Calculated lattice parameter c, density and mean nearest-neighbour distance for crystals of space group Cc

The table below lists the lattice parameter c, density and mean nearest-neighbour distance of 11 crystals of space group Cc, which I calculated with Stillinger-Weber in LAMMPS. The mean atomic mass in the table is not a calculated result. It follows from the formula.

| crystal | mean atomic mass (u) | c (Å) | density (g/cm³) | mean nearest-neighbour distance (Å) |
|---|---|---|---|---|
| ZnCd2Te3 | 112.17 | 7.7803 | 5.8 | 2.70 |
| Hg2SeS | 128.05 | 8.0798 | 8.0 | 2.56 |
| ZnCd3HgSe5 | 99.81 | 7.3123 | 6.2 | 2.54 |
| Zn4Se3S | 66.31 | 6.8638 | 5.0 | 2.41 |
| ZnCdHgTe3 | 126.86 | 7.7747 | 6.6 | 2.70 |
| Cd2SeS | 83.96 | 8.0433 | 5.3 | 2.55 |
| Zn2CdSe3 | 80.01 | 7.1024 | 5.5 | 2.48 |
| Cd3TeSeS | 95.98 | 7.4957 | 5.6 | 2.60 |
| Zn3CdHgTe5 | 114.71 | 7.6560 | 6.3 | 2.68 |
| Hg3SeS2 | 124.14 | 7.2600 | 7.9 | 2.55 |
| Cd3Se2S | 87.87 | 7.3161 | 5.5 | 2.56 |

As a rule in this table, a larger mean nearest-neighbour distance goes together with a larger lattice parameter c. An exception is Cd3TeSeS: its mean nearest-neighbour distance is larger than that of Cd2SeS (2.60 Å against 2.55 Å), yet its lattice parameter c is smaller (7.4957 Å against 8.0433 Å). I see the same break in the pattern for ZnCdHgTe3 compared with Hg2SeS. ZnCdHgTe3 has a larger mean nearest-neighbour distance, 2.70 Å to 2.56 Å, while its lattice parameter c (7.7747 Å) is smaller than that of Hg2SeS (8.0798 Å). Calculations of this kind leave open whether all these crystals can be made. Some of them exist only on paper.